Minimum direct gap and ionisation energy for a set of films that contain strontium

The table below lists the minimum direct gap and ionisation energy of 9 films that contain strontium, all of which were calculated with LDA in VASP. The structures used here were relaxed beforehand with HSE06.

| crystal | crystal structure | film | minimum direct gap (eV) | ionisation energy (eV) |
|---|---|---|---|---|
| SrAlGaSe4(100) | P4/nbm | 3.8 Å | 2.303 | 5.93 |
| SrW2O6(010) | C2/m | 8.8 Å | 1.710 | 6.23 |
| Sr5TeSe4(001) | I4/m | 12.6 Å | 2.005 | 4.77 |
| Sr2ZnCu2S2O2(100) | I4/mmm | 6.0 Å | 0.243 | 4.13 |
| SrS3(010) | Aea2 | 8.1 Å | 1.390 | 5.16 |
| Sr2MgSb2(110) | Cmc2_1 | 9.2 Å | 0.735 | 3.35 |
| SrTa2O6(11-20) | P-31m | 10.6 Å | 4.193 | 7.89 |
| SrMg2As2(11-20) | P-3m1 | 17.6 Å | 1.151 | 4.45 |
| SrO2(100) | Cmcm | 12.9 Å | 2.391 | 4.29 |

Among these crystals, SrTa2O6(11-20) has the largest minimum direct gap, at 4.193 eV, while Sr2ZnCu2S2O2(100) has the smallest, at 0.243 eV. As the minimum direct gap becomes larger, the ionisation energy generally becomes higher as well, though a few crystals may depart from this pattern. Against this trend, SrO2(100) combines a larger minimum direct gap than SrW2O6(010) (2.391 eV versus 1.710 eV) with an ionisation energy that is lower (4.29 eV versus 6.23 eV).